Computed degree of spin polarisation near the Fermi level, maximum atomic spin moment and density of states near the Fermi level of selected crystals of space group Amm2

7 crystals of space group Amm2 are listed below with their degree of spin polarisation near the Fermi level, maximum atomic spin moment and density of states near the Fermi level. All values were calculated with WC in FLEUR. All structures had been relaxed with PBEsol prior to the calculations.

```
crystal    degree of spin polarisation (%)  max. spin moment of an atom (μB)  DOS within 0.2 eV of the Fermi level (states/eV per atom)
Co3Rh3W2                               2.9                              0.48                                                      0.720
V3Mn3Sn2                              24.0                              1.37                                                      0.871
Mn5FeGe2                              24.5                              1.55                                                      0.821
Co3Cu3Sn2                             35.2                              0.88                                                      0.912
Al2Co3Cu3                             49.2                              0.87                                                      0.912
CoPd3Ge2                              51.0                              1.45                                                      0.907
CoNi2Pd3                              78.0                              2.01                                                      1.456
```

Where the density of states near the Fermi level is higher, the degree of spin polarisation near the Fermi level is usually higher too. Co3Cu3Sn2 has a higher density of states near the Fermi level than CoPd3Ge2 (0.912 states/eV per atom against 0.907 states/eV per atom). Its degree of spin polarisation near the Fermi level is nevertheless lower: 35.2 % against 51.0 %. Range of the density of states near the Fermi level: from 0.720 states/eV per atom for Co3Rh3W2 to 1.456 states/eV per atom for CoNi2Pd3.